**Values of elastic constant C11, mean nearest-neighbour distance and shear modulus for a set of crystals of space group R-3**

Here we have 14 crystals of space group R-3. For each one the table gives the elastic constant C11, mean nearest-neighbour distance and shear modulus. These are calculated values, from MACE-MPA-0 runs in MACE.

| crystal | C11 (GPa) | mean nearest-neighbour distance (Å) | shear modulus (GPa) |
|---|---|---|---|
| HfCdB2O6 | 259.7 | 1.56 | 56.51 |
| Al6WO12 | 345.1 | 1.89 | 105.36 |
| Mg3SeO6 | 244.4 | 1.90 | 75.05 |
| Sc2TeO6 | 99.5 | 1.96 | 38.03 |
| La2MgSiO6 | 283.3 | 1.97 | 87.98 |
| TaV6N7 | 314.5 | 1.98 | 68.51 |
| Sc2AlBiO6 | 295.9 | 2.02 | 65.70 |
| MgHfO3 | 276.0 | 2.05 | 73.59 |
| La4Zr2SiO12 | 268.2 | 2.05 | 67.06 |
| ZrNiO3 | 265.7 | 2.06 | 68.89 |
| ScGaBi2O6 | 210.3 | 2.11 | 56.19 |
| CaSnO3 | 229.8 | 2.13 | 55.50 |
| La4Zr2HfO12 | 280.6 | 2.16 | 68.17 |
| SnPb3O6 | 180.2 | 2.21 | 48.92 |

There is a trend here. As the shear modulus goes up, the elastic constant C11 tends to go up too. Expect some exceptions. Not every pair follows the trend. For Mg3SeO6 the shear modulus is 75.05 GPa and the elastic constant C11 is 244.4 GPa. For Sc2AlBiO6 they are 65.70 GPa and 295.9 GPa. So Mg3SeO6 has the higher shear modulus, but its elastic constant C11 is lower. Look at the 3 crystals that contain scandium. On average their shear modulus is 53.31 GPa. For all the others it is 70.50 GPa.